**Minimum direct gaps for a set of crystals that contain gallium**

I calculated the minimum direct gaps of 12 crystals that contain gallium with LDA in GPAW 26.7.0, and the results are in the table below. Before these calculations, the structures had been relaxed with PBEsol. The mean atomic mass is given by the formula alone, so it is not a calculated result.

```
crystal            minimum direct gap (eV)  mean atomic mass (u)
Ga2Si2O7 (C2/m)                       3.60                    28
Mg2ScGa3O8 (R-3m)                     3.21                    31
AlGaB2N4 (Amm2)                       3.17                    22
GaAlN2 (Pna2_1)                       3.16                    31
LuGaO3 (P6_3/mmc)                     2.68                    59
AlGa5N6 (Pm)                          2.23                    38
MgGaInO4 (Imma)                       2.17                    39
Al3GaP4 (Cm)                          1.78                    34
Al5GaP6 (Cm)                          1.62                    33
Ga2InP3 (Imm2)                        1.14                    58
Ga3InP4 (Cm)                          1.07                    56
AlGa5As6 (Pm)                         0.51                    69
```

There is a general tendency for the minimum direct gap to fall as the mean atomic mass rises, though not in every case. This does not hold for LuGaO3 and Al5GaP6. Although LuGaO3 has a higher mean atomic mass, 59 u against 33 u, its minimum direct gap of 2.68 eV is larger than the 1.62 eV of Al5GaP6. The minimum direct gap ranges from 0.51 eV for AlGa5As6 to 3.60 eV for Ga2Si2O7.